Table of mean nearest-neighbour distance and density for crystals of space group P-4m2 that contain oxygen

With SIESTA, the mean nearest-neighbour distance and density were computed at the PW91 level for 6 crystals of space group P-4m2 that contain oxygen, which are collected in the following table.

```
crystal    mean nearest-neighbour distance (Å)  density (g/cm³)
HfPbO4                                    2.13              9.8
HfSnO4                                    2.07              8.5
MgZnO2                                    2.00              4.1
HfTiO4                                    1.99              7.5
HfGeO4                                    1.97              8.0
ZrTiSi2O8                                 1.68              2.0
```

The highest density in the table is found for HfPbO4 (9.8 g/cm³), the lowest for ZrTiSi2O8 (2.0 g/cm³). Crystals with a higher density tend to have a larger mean nearest-neighbour distance as well. One deviation is found for HfGeO4 and MgZnO2. The density is 8.0 g/cm³ for HfGeO4 and 4.1 g/cm³ for MgZnO2, while the mean nearest-neighbour distance is 1.97 Å and 2.00 Å, so the mean nearest-neighbour distance of HfGeO4 is smaller despite its higher density. When one element is exchanged for the next heavier member of its group, as in HfGeO4 8.0 g/cm³, HfSnO4 8.5 g/cm³, HfPbO4 9.8 g/cm³, the density rises each time.